Calculated minimum optical phonon frequency and band gap for crystals that contain potassium

Below are the minimum optical phonon frequency and band gap for 13 crystals that contain potassium, calculated with r2SCAN as implemented in VASP.

| crystal | min. optical phonon at Γ (cm⁻¹) | band gap (eV) |
|---|---|---|
| KIrS2 (P-3m1) | 102.94 | 1.6 |
| KNO2 (Imm2) | 93.68 | 2.9 |
| K2PdF6 (Fm-3m) | 46.84 | 2.6 |
| KLaO2 (R-3m) | 91.93 | 4.3 |
| K3AuO (Pm-3m) | 50.24 | 0.7 |
| K2MgF4 (I4/mmm) | 120.42 | 7.5 |
| KMgH3 (cubic perovskite) | 194.62 | 3.2 |
| KVF3 (cubic perovskite) | 107.41 | 1.6 |
| K2CaF4 (I4/mmm) | -38.84 | 6.7 |
| KCrO2 (R-3m) | 139.99 | 2.3 |
| K2PtC2 (P-3m1) | 56.89 | 1.0 |
| KCrH3 (cubic perovskite) | 181.40 | 0.0 |
| KAlC2O6 (R-3) | 131.22 | 5.4 |

The minimum optical phonon frequency does not follow the band gap in any clear way in this set. The band gap spans from 0.0 eV for KCrH3 up to 7.5 eV for K2MgF4. Taking only the 4 crystals that contain fluorine, the average band gap is 4.6 eV, compared with 2.4 eV for those that do not.

In the phonon table, any negative frequency should be read as an imaginary one. An imaginary frequency means the structure is not stable in this form.